**Table of Young's modulus and bulk modulus for crystals of four elements**

The Young's modulus and bulk modulus shown here for 12 crystals of four elements are calculated values. MACE was used, with MACE-MPA-0 as the method.

```
crystal,structure,Young's modulus (GPa),bulk modulus (GPa)
AlIn2SbP2,Imm2,71,62.17
AlIn4As3P2,R3m,66,62.91
Li2CdSiO4,C2/m,113,101.56
Mg3CdCu4O8,Pm,67,105.02
YAl2GaO6,Cm,90,143.45
Ti4CoNi3Si4,Pm,217,167.81
Fe2Co4SiPb,R-3m,172,172.87
Ti2GeSnO8,Immm,252,187.44
TaNb2MoP4,P-6m2,312,208.52
Co6PdPtSi8,R3,224,225.27
Zr3HfC2N2,Pmm2,424,260.50
Ta2W2CN3,P3m1,333,350.09
```

Among the listed crystals, the Young's modulus is highest for Zr3HfC2N2, at 424 GPa, and lowest for AlIn4As3P2, at 66 GPa. In general, the bulk modulus is higher where the Young's modulus is higher. An exception is found for AlIn2SbP2 and AlIn4As3P2: the Young's modulus of AlIn2SbP2 is higher (71 GPa against 66 GPa), yet its bulk modulus is lower (62.17 GPa against 62.91 GPa). Among the listed crystals, 3 contain aluminium. Their mean Young's modulus is 76 GPa, against 235 GPa for the others.